# Density of states near the Fermi level and distance to the site's neighbours of point defects in crystals that contain nickel

For 8 point defects in crystals that contain nickel, the density of states near the Fermi level and distance to the site's neighbours given here were calculated with PBE, using VASP 6.6.1.

```
crystal  crystal structure                                                             defect  DOS within 0.4 eV of the Fermi level (states/eV per atom)  mean distance to neighbours (Å)
Ni2Ge                 Pnma                                                           12.5% Si                                                      0.487                           2.4478
Zr2Ni               I4/mcm                                                             25% Pt                                                      1.188                           2.7947
FeNi3           Cu3Au type                                         Mn-doped, cell of 32 atoms                                                      0.854                           2.5253
V6FeNi                Pm-3                                         Cr-doped, cell of 32 atoms                                                      1.067                           2.6088
Al3Ni2                R-3m                                                           12.5% Pd                                                      0.672                           2.6842
NiRuSi4               Cmmm  Ir-doped, +3% biaxial strain in the (110) plane, cell of 24 atoms                                                      0.314                           2.4933
NiSi2             fluorite                                         Mn-doped, cell of 24 atoms                                                      0.267                           2.3089
Ni3Pt           Cu3Au type                                         Co-doped, cell of 32 atoms                                                      1.520                           2.5227
```

In general, a larger distance to the site's neighbours goes together with a higher density of states near the Fermi level in this set, although the relation is not strict. The tendency does not hold for Al3Ni2 with 12.5% Pd and Co-doped Ni3Pt. With a distance to the site's neighbours of 2.6842 Å, Al3Ni2 with 12.5% Pd exceeds Co-doped Ni3Pt (2.5227 Å) in this respect, but its density of states near the Fermi level of 0.672 states/eV per atom is lower than that of Co-doped Ni3Pt, which is 1.520 states/eV per atom. The largest distance to the site's neighbours in the table belongs to Zr2Ni with 25% Pt (2.7947 Å), the smallest to Mn-doped NiSi2 (2.3089 Å).